The table below lists the elastic constant C11, Young's modulus and Poisson's ratio of 18 crystals of space group P4/mmm, as calculated with PET-OMat-S in UPET 0.3.1.

| crystal | C11 (GPa) | Young's modulus (GPa) | Poisson's ratio |
|---|---|---|---|
| Cd7Ge | 59.9 | 9.6 | 0.463 |
| Ca2SnPI3 | 72.4 | 42.6 | 0.279 |
| GePb3Se4 | 80.5 | 61.6 | 0.289 |
| MnCrTe2 | 82.2 | 68.6 | 0.278 |
| Cd3SnTe2S2 | 87.7 | 57.3 | 0.309 |
| SrMnNO2 | 170.0 | 157.5 | 0.240 |
| Fe5Co4Ni | 191.3 | 146.8 | 0.354 |
| CoNi2RuSi8 | 200.8 | 132.1 | 0.361 |
| NiAg2Ru | 211.7 | 108.7 | 0.363 |
| LaFeSO2 | 217.5 | 141.0 | 0.306 |
| MnPt | 234.2 | 175.3 | 0.294 |
| TaAl3Ni2 | 245.2 | 194.8 | 0.295 |
| CsYZr2O6 | 261.1 | 182.3 | 0.297 |
| Co2NiPt | 269.6 | 254.8 | 0.267 |
| MoTeO6 | 330.3 | 319.3 | 0.202 |
| Ta2SiN | 336.5 | 206.5 | 0.354 |
| Ta2VMo3 | 336.9 | 142.8 | 0.391 |
| HfCrC2 | 400.0 | 347.8 | 0.250 |

On the whole, the crystals with the higher Young's modulus are also those with the higher elastic constant C11. Not every pair follows this pattern. For TaAl3Ni2 the Young's modulus is 194.8 GPa and for Ta2VMo3 it is 142.8 GPa, so TaAl3Ni2 has the higher Young's modulus, yet the elastic constant C11 of TaAl3Ni2, 245.2 GPa, is lower than the 336.9 GPa of Ta2VMo3.